For 10 point defects in crystals that contain oxygen, the table gives the distance to the site's neighbours and change in volume per atom as calculated with MACE-MPA-0 in MACE.

```
crystal	crystal structure	defect	mean distance to neighbours (Å)	change in volume (%)
ZnMoO4	P2/c	Hg-doped, cell of 24 atoms	2.33	5.40
CaSnO3	R-3	25% Ga	2.07	-1.44
Zn5CdO6	P3m1	20% In	2.20	6.17
Al2O3	R-3	P-doped, cell of 40 atoms	2.28	4.71
CaCeZr2O7	Imma	La-doped, cell of 44 atoms	2.46	3.43
Cu2O	Pn-3m	Ru-doped, cell of 24 atoms	2.02	0.27
NbO	Pm-3m	16.7% Sb	2.35	5.90
HfO2	P4_2/nmc	Ta-doped, cell of 24 atoms	1.94	-0.62
Sr2PdO3	Immm	Au-doped, cell of 30 atoms	2.07	0.70
AlFeBi2O6	R3	Sn-doped, cell of 30 atoms	2.15	-0.73
```

The largest distance to the site's neighbours in the table belongs to La-doped CaCeZr2O7, the smallest distance to the site's neighbours to Ta-doped HfO2. In most cases, where the distance to the site's neighbours is larger, the change in volume per atom is larger too. La-doped CaCeZr2O7 and Zn5CdO6 with 20% In depart from this pattern. The distance to the site's neighbours is larger for La-doped CaCeZr2O7 (2.46 Å) than for Zn5CdO6 with 20% In (2.20 Å), yet the change in volume per atom of La-doped CaCeZr2O7, at 3.43 %, is smaller than the 6.17 % found for Zn5CdO6 with 20% In.